**Table of mean nearest-neighbour distance and band gap for crystals of space group Fm-3m**

For 8 crystals of space group Fm-3m, the mean nearest-neighbour distance and band gap were calculated with LDA using GPAW 26.7.0, and the results are given below.

| crystal | mean nearest-neighbour distance (Å) | band gap (eV) |
|---|---|---|
| Sr2NbAlO6 | 2.063 | 3.15 |
| Sr2ZrTiO6 | 2.117 | 2.46 |
| YTaGe2O6 | 2.149 | 1.36 |
| Li3Sb | 2.771 | 0.76 |
| LaH3 | 2.366 | 0.00 |
| FePb2I6 | 2.761 | 0.00 |
| Al7Pt | 2.773 | 0.00 |
| Al7Cu | 2.770 | 0.00 |

The mean nearest-neighbour distance and the band gap tend to move in opposite directions: a larger mean nearest-neighbour distance usually goes with a smaller band gap. Li3Sb and LaH3 go against this tendency. The mean nearest-neighbour distance of Li3Sb is larger (2.771 Å against 2.366 Å), yet its band gap is larger: 0.76 eV against 0.00 eV. Al7Pt has the largest mean nearest-neighbour distance, 2.773 Å, while Sr2NbAlO6 has the smallest, 2.063 Å.